## Distance to the site's neighbours, change in volume per atom and substitution energy across a set of point defects in crystals that contain tellurium

What follows is a table of 6 point defects in crystals that contain tellurium together with their distance to the site's neighbours, change in volume per atom and substitution energy. The values are not measured but calculated, using optPBE-vdW as implemented in VASP 6.6.1.

```
crystal	crystal structure	defect	mean distance to neighbours (Å)	change in volume (%)	substitution energy (eV)
WMo2Te4Se2	P-6m2	V-doped, cell of 36 atoms	2.56	-0.4	-0.6
Hf5Te4	I4/m	P-doped, cell of 27 atoms	2.71	-1.2	-0.6
Ga3CuAs2Te2	P-4m2	Bi-doped, cell of 32 atoms	2.72	2.1	0.9
CuAgHgGeTe4	I-4	Sb-doped, cell of 32 atoms	2.90	1.8	0.5
In3Te4	R-3m	Ga-doped, cell of 28 atoms	3.03	-1.1	0.2
Sn2Sb2Te4S	P-3m1	Br-doped, cell of 36 atoms	3.27	0.6	-0.5
```

A tendency can be seen between the two properties, in that a higher substitution energy usually comes with a larger change in volume per atom. A departure from this tendency is seen for Ga-doped In3Te4 and V-doped WMo2Te4Se2. Of the two, Ga-doped In3Te4 has the higher substitution energy, 0.2 eV compared with -0.6 eV, whereas its change in volume per atom, -1.1 %, is smaller than the -0.4 % of V-doped WMo2Te4Se2. All defects are taken to be neutral, with energies given for the exchange of atoms with the pure elements.